We report the surface energy and mean nearest-neighbour distance of 14 films that contain titanium, calculated at the SevenNet-0 level with SevenNet.

| crystal | crystal structure | film | surface energy (J/m²) | mean nearest-neighbour distance (Å) |
|---|---|---|---|---|
| MgTi2O5(001) | Cmcm | 5.1 Å | 1.060 | 1.83 |
| TiSe(11-20) | NiAs type | 10.1 Å | 0.634 | 2.54 |
| TiPdGe(10-10) | P-62m | 15.1 Å | 1.379 | 2.57 |
| ZrHfTiN3(010) | Imm2 | 9.0 Å | 1.164 | 2.13 |
| Ti2FeS4(001) | C2/m | 10.5 Å | 0.399 | 2.31 |
| ZrTi2N3(10-10) | P-3m1 | 8.0 Å | 2.217 | 2.05 |
| TiSiC2(11-20) | P6_3mc | 8.1 Å | 2.285 | 1.88 |
| TiNb(100) | Cmmm | 4.9 Å | 2.125 | 2.74 |
| Ti2NbN3(100) | C2/m | 19.4 Å | 0.926 | 2.10 |
| Zr2Ti2CrN5(010) | Immm | 8.7 Å | 1.137 | 2.07 |
| TiN(001) | rock salt | 14.7 Å | 1.431 | 2.10 |
| TiCoGe(10-10) | P-62m | 5.3 Å | 2.196 | 2.42 |
| TiMoC2(11-20) | P-6m2 | 5.4 Å | 1.818 | 1.99 |
| ZrTiSi2(100) | Pmn2_1 | 3.7 Å | 1.829 | 2.57 |

The surface energy does not follow the mean nearest-neighbour distance in any obvious way here.